## Mean nearest-neighbour distance and elastic constant C11 of crystals of space group I-4m2 that contain sulfur

The mean nearest-neighbour distance and elastic constant C11 of 21 crystals of space group I-4m2 that contain sulfur were calculated with VASP at the PBEsol level and are collected in the table.

<table>
<tr><th>crystal</th><th>mean nearest-neighbour distance (Å)</th><th>C11 (GPa)</th></tr>
<tr><td>Be4CdSe3S2</td><td>2.21</td><td>142.78</td></tr>
<tr><td>Zn3Be2Se4S</td><td>2.31</td><td>128.22</td></tr>
<tr><td>Zn3SeS2</td><td>2.35</td><td>125.96</td></tr>
<tr><td>Ga2CuSbS2</td><td>2.37</td><td>117.49</td></tr>
<tr><td>Zn5TeSe2S2</td><td>2.41</td><td>114.74</td></tr>
<tr><td>MgZn2SeS2</td><td>2.37</td><td>111.63</td></tr>
<tr><td>Zn2CdSeS2</td><td>2.39</td><td>109.79</td></tr>
<tr><td>Mg3Be2Se4S</td><td>2.38</td><td>100.14</td></tr>
<tr><td>ZnHg2S3</td><td>2.44</td><td>97.21</td></tr>
<tr><td>MgHg4S5</td><td>2.52</td><td>88.01</td></tr>
<tr><td>Cd3SeS2</td><td>2.55</td><td>86.56</td></tr>
<tr><td>Mg2Cd3TeS4</td><td>2.52</td><td>86.16</td></tr>
<tr><td>MgHg2SeS2</td><td>2.52</td><td>85.15</td></tr>
<tr><td>Mg3SeS2</td><td>2.47</td><td>84.21</td></tr>
<tr><td>Hg3TeS2</td><td>2.61</td><td>80.20</td></tr>
<tr><td>Hg3Se2S</td><td>2.61</td><td>80.04</td></tr>
<tr><td>ZnCd2Te2S</td><td>2.60</td><td>79.99</td></tr>
<tr><td>KMnAuS2</td><td>2.69</td><td>78.99</td></tr>
<tr><td>KMnAgS2</td><td>2.69</td><td>76.06</td></tr>
<tr><td>Hg3Te2S</td><td>2.70</td><td>72.04</td></tr>
<tr><td>MgScS2I</td><td>2.55</td><td>60.58</td></tr>
</table>

Of these crystals, Hg3Te2S has the largest mean nearest-neighbour distance, at 2.70 Å, whilst Be4CdSe3S2 has the smallest mean nearest-neighbour distance, at 2.21 Å. On the whole, the elastic constant C11 is lower where the mean nearest-neighbour distance is larger. The tendency does not hold for Cd3SeS2 against Mg3SeS2: the mean nearest-neighbour distance is larger for Cd3SeS2 (2.55 Å against 2.47 Å), whereas its elastic constant C11 is higher (86.56 GPa against 84.21 GPa).

These calculations say nothing about whether every crystal here can be made, and some are known only on paper.